This table holds the calculated mean nearest-neighbour distance, lattice parameter c and density of 7 crystals of space group Cmcm that contain rhenium. The calculations were done in GPAW at the PBEsol level. The mean atomic mass is taken from the formula of each crystal rather than from the calculations.

```
crystal,mean nearest-neighbour distance (Å),c (Å),mean atomic mass (u),density (g/cm³)
ScRe2SiC,2.160,7.15,91.5,10.3
YRe2SiC,2.190,7.23,100.3,10.9
Re3B,2.219,7.27,142.4,19.4
LaRe2SiC,2.227,7.32,110.3,11.4
YRe2SiB,2.256,7.36,100.0,10.5
YRe2GeC,2.201,7.39,109.2,11.5
Al6Re,2.573,9.03,49.7,5.1
```

On the whole, a larger lattice parameter c tends to come with a larger mean nearest-neighbour distance. YRe2GeC and LaRe2SiC go against this tendency. With a lattice parameter c of 7.39 Å, YRe2GeC is above LaRe2SiC (7.32 Å), while the mean nearest-neighbour distance of YRe2GeC, 2.201 Å, is smaller than that of LaRe2SiC, 2.227 Å. Among the entries, 4 crystals contain silicon. Their lattice parameter c averages 7.27 Å, and that of the other crystals 7.90 Å. The largest lattice parameter c in the table belongs to Al6Re, with 9.03 Å, and the smallest to ScRe2SiC, with 7.15 Å.